The table lists the calculated band gaps of 10 crystals of space group Cm, obtained with LDA in GPAW. The calculations use structures relaxed earlier with r2SCAN+D3(BJ). Unlike the other quantities, the mean atomic mass is taken from the formula rather than calculated.

| crystal | band gap (eV) | mean atomic mass (u) |
|---|---|---|
| In4Bi2Te8Se | 0.0 | 132 |
| In6Se5S | 0.2 | 93 |
| GaSb3Te2Se2S2 | 0.3 | 91 |
| ScSb3Te2Se4 | 0.6 | 98 |
| HfSeS | 0.6 | 97 |
| Ga8TeSe6S | 0.7 | 74 |
| Ga6Se5S | 0.8 | 70 |
| WMoSeS3 | 0.9 | 76 |
| W3MoTeS7 | 0.9 | 83 |
| Al6Se5S | 1.1 | 49 |

- Among these crystals the band gap is largest for Al6Se5S (1.1 eV) and smallest for In4Bi2Te8Se (0.0 eV).
- The band gap broadly runs against the mean atomic mass: crystals whose mean atomic mass is higher mostly have a smaller band gap.
- Although the mean atomic mass of ScSb3Te2Se4 is higher than that of In6Se5S (98 u against 93 u), its band gap is larger (0.6 eV against 0.2 eV).
- In the series Al6Se5S 1.1 eV, Ga6Se5S 0.8 eV, In6Se5S 0.2 eV, where one element moves down a group of the periodic table, the band gap falls at each step.